The table below lists the minimum direct gaps of 12 crystals of space group P3m1 that contain nitrogen, calculated with WC in SIESTA 5.4.2. For the relaxation of the structures, which was done first, r2SCAN was used. No calculation is involved in the mean atomic mass, which is obtained from the formula of each crystal.

| crystal | minimum direct gap (eV) | mean atomic mass (u) |
|---|---|---|
| Sc2BN3 | 2.19 | 23.8 |
| Sc3Ga2InN6 | 1.56 | 39.4 |
| In2BN3 | 0.27 | 47.1 |
| Al2BN3 | 4.67 | 17.8 |
| GaAlN2 | 2.84 | 31.2 |
| Sc5BN6 | 2.00 | 26.6 |
| Al5BN6 | 4.30 | 19.1 |
| Y3Sc2InN6 | 1.06 | 46.3 |
| YScAlN3 | 1.42 | 33.8 |
| ScInN2 | 0.96 | 46.9 |
| ScAlInN3 | 2.15 | 38.1 |
| Al3GaB2N6 | 3.74 | 21.4 |

The largest minimum direct gap belongs to Al2BN3 (4.67 eV), the smallest to In2BN3 (0.27 eV). There is a general tendency for the minimum direct gap to be smaller when the mean atomic mass is higher. Against this tendency, the minimum direct gap of Sc3Ga2InN6 is larger than that of YScAlN3, 1.56 eV as opposed to 1.42 eV, even though Sc3Ga2InN6 has the higher mean atomic mass of the two (39.4 u as opposed to 33.8 u). It remains open, from calculations like these, whether each crystal can be made. Some of them exist only on paper.